The 13 crystals of space group Imm2 in the table were treated with LDA in SIESTA, and their density, formation energy and mean nearest-neighbour distance are given as calculated. The mean atomic mass is not a calculated result but follows directly from the chemical formula.

```
crystal      density (g/cm³)  mean atomic mass (u)  formation energy (eV/atom)  mean nearest-neighbour distance (Å)
BaSrHf2O6              8.300                 67.79                     −3.8979                                 2.16
BaSrPb2O6              8.047                 73.53                     −2.0571                                 2.25
Ta3NbS8                7.041                 74.35                     −1.4186                                 2.44
WMo3Se8                7.704                 91.95                     −0.6508                                 2.53
CoNi3RuSi10            5.249                 41.13                     −0.4950                                 2.31
Ga5As3N2               5.802                 60.14                     −0.3574                                 2.13
MnZnCdSe3              5.282                 78.27                     −0.3537                                 2.49
Zn5Te4Se               5.736                 91.63                     −0.2996                                 2.55
AlIn4Sb3P2             5.215                 91.35                     −0.1297                                 2.64
GaIn2Sb2As             5.706                102.97                     −0.1134                                 2.65
Si3C2                  3.087                 21.66                     −0.0216                                 1.93
Ge9Pb                  5.860                 86.09                      0.0752                                 2.48
Si4GeC                 3.248                 32.83                      0.3004                                 2.17
```

Ordered by mean atomic mass, the crystals fall roughly into the same order of mean nearest-neighbour distance. The trend does not hold for BaSrHf2O6 relative to CoNi3RuSi10. The mean atomic mass is higher for BaSrHf2O6 (67.79 u) than for CoNi3RuSi10 (41.13 u), while the mean nearest-neighbour distance is smaller for BaSrHf2O6 (2.16 Å) than for CoNi3RuSi10 (2.31 Å). No crystal in the table exceeds GaIn2Sb2As in mean nearest-neighbour distance, at 2.65 Å, and none falls below Si3C2, at 1.93 Å.